Surface energy and mean nearest-neighbour distance of films with (0001) faces

The following table gives surface energy and mean nearest-neighbour distance for 12 films with (0001) faces, as calculated by MACE 0.3.16 at the MACE-MPA-0 level.

| crystal | crystal structure | film | surface energy (J/m²) | mean nearest-neighbour distance (Å) |
|---|---|---|---|---|
| SiO2(0001) | P3_121 | 5.5 Å | 2.196 | 1.58 |
| Ge3N4(0001) | P6_3/m | 4.7 Å | 1.724 | 1.80 |
| Al2O3(0001) | R-3c | 8.6 Å | 1.555 | 1.80 |
| In2O3(0001) | R-3c | 7.2 Å | 1.070 | 2.09 |
| La2O3(0001) | P-3m1 | 12.4 Å | 0.661 | 2.43 |
| Co(0001) | P6_3/mmc | 18.2 Å | 2.241 | 2.46 |
| Ga3Pt2(0001) | P-3m1 | 5.2 Å | 0.834 | 2.60 |
| LiZn3(0001) | P6_3/mmc | 4.3 Å | 0.720 | 2.74 |
| MoPb2(0001) | P6_222 | 15.1 Å | 0.435 | 2.90 |
| Zr(0001) | hcp | 10.2 Å | 1.454 | 3.08 |
| BaPb3(0001) | R-3m | 5.7 Å | 0.252 | 3.40 |
| La(0001) | hcp | 14.9 Å | 0.591 | 3.70 |

Mean nearest-neighbour distance: maximum 3.70 Å for La(0001), minimum 1.58 Å for SiO2(0001). The data show a general tendency for mean nearest-neighbour distance to fall as surface energy rises. Zr(0001) departs from the tendency relative to La2O3(0001): surface energy 1.454 J/m² against 0.661 J/m², mean nearest-neighbour distance 3.08 Å against 2.43 Å. Its mean nearest-neighbour distance is thus larger although its surface energy is higher. The tendency also fails for Co(0001) relative to Al2O3(0001). With surface energy values of 2.241 J/m² and 1.555 J/m², Co(0001) has the higher surface energy, whereas its mean nearest-neighbour distance of 2.46 Å is larger than the value of 1.80 Å for Al2O3(0001).